# Density and mean nearest-neighbour distance calculated for crystals that contain antimony

r2SCAN calculations with VASP were performed for 12 crystals that contain antimony, and the resulting density and mean nearest-neighbour distance are given in the table. Unlike the other quantities, the mean atomic mass is fixed by the chemical formula and requires no calculation.

| crystal | density (g/cm³) | mean atomic mass (u) | mean nearest-neighbour distance (Å) |
|---|---|---|---|
| In4Bi3Sb (P-43m) | 6.6 | 151 | 2.885 |
| GdSb (rock salt) | 7.5 | 140 | 3.134 |
| Bi3SbTe3Se3 (Cm) | 6.9 | 137 | 2.940 |
| YbIn2Sb2 (P-3m1) | 6.9 | 129 | 3.004 |
| VRh6Sb (P4/mmm) | 11.5 | 99 | 2.663 |
| Al2In4Sb5P (P3m1) | 5.1 | 96 | 2.701 |
| Al3GaSbAs3 (R3m) | 4.2 | 62 | 2.495 |
| Na3Sb (Fm-3m) | 3.1 | 48 | 3.230 |
| YSbO4 (I4_1/amd) | 5.2 | 46 | 1.946 |
| SbF3 (ReO3 type) | 3.5 | 45 | 2.189 |
| CrSbO3 (R3c) | 5.9 | 44 | 1.977 |
| Al8Sb3P2N3 (P3m1) | 3.9 | 43 | 2.230 |

The highest density is found for VRh6Sb (11.5 g/cm³), the lowest for Na3Sb (3.1 g/cm³). In most cases, the mean atomic mass is higher where the density is higher.

One counterexample is found in VRh6Sb, whose density is higher than that of In4Bi3Sb (11.5 g/cm³ against 6.6 g/cm³) while its mean atomic mass is lower (99 u against 151 u). The volume per atom of In4Bi3Sb, 37.72 Å³, exceeds that of VRh6Sb, 14.32 Å³, and this is why In4Bi3Sb is the less dense crystal even though its atoms are heavier. A further exception was found for CrSbO3 and Al3GaSbAs3. The higher density was obtained for CrSbO3 (5.9 g/cm³ against 4.2 g/cm³), yet its mean atomic mass (44 u) is lower than that of Al3GaSbAs3 (62 u). The lower density of Al3GaSbAs3 compared with CrSbO3, despite its heavier atoms, is accounted for by its volume per atom, which is 24.40 Å³ against 12.41 Å³. A close match in density between Al2In4Sb5P (5.1 g/cm³) and YSbO4 (5.2 g/cm³) is not reflected in the mean atomic mass, which amounts to 96 u and 46 u, respectively.